# Crystals of space group P6/mmm that contain arsenic: density and volume per atom

The calculations used PBE as implemented in VASP 6.6.1. They were carried out for 11 crystals of space group P6/mmm that contain arsenic. The table gives the resulting density and volume per atom. Mean atomic masses come from the formulas alone. No calculation was needed for them.

| crystal | density (g/cm³) | mean atomic mass (u) | volume per atom (Å³) |
|---|---|---|---|
| Ca3As | 2.7 | 49 | 29.88 |
| GaIn3As2 | 5.5 | 94 | 28.43 |
| B3As4 | 3.2 | 47 | 24.29 |
| Sc3Ga2As | 4.1 | 58 | 23.54 |
| InAs | 6.8 | 95 | 23.20 |
| InAs2 | 6.5 | 88 | 22.52 |
| AsSe2 | 6.3 | 78 | 20.60 |
| HoNb2As3 | 7.8 | 96 | 20.46 |
| ScGa3As2 | 5.5 | 67 | 20.30 |
| GaAs | 6.3 | 72 | 19.21 |
| Pt2As | 15.1 | 155 | 17.00 |

No crystal in the table exceeds the volume per atom of Ca3As, which is 29.88 Å³. None falls below that of Pt2As, which is 17.00 Å³. The volume per atom and the density tend to move in opposite directions. This holds for most entries. An exception appears with InAs and ScGa3As2. With 23.20 Å³, InAs has the larger volume per atom, while ScGa3As2 has 20.30 Å³. The density of InAs, 6.8 g/cm³, is higher than the 5.5 g/cm³ of ScGa3As2. Comparison: InAs against ScGa3As2. The volume per atom is larger for InAs. Its mean atomic mass is also larger, 95 u against 67 u. Density equals mean atomic mass divided by volume per atom. The mass difference is the reason InAs is denser.

PBE usually gives volumes slightly larger than measured. Densities are therefore slightly too low.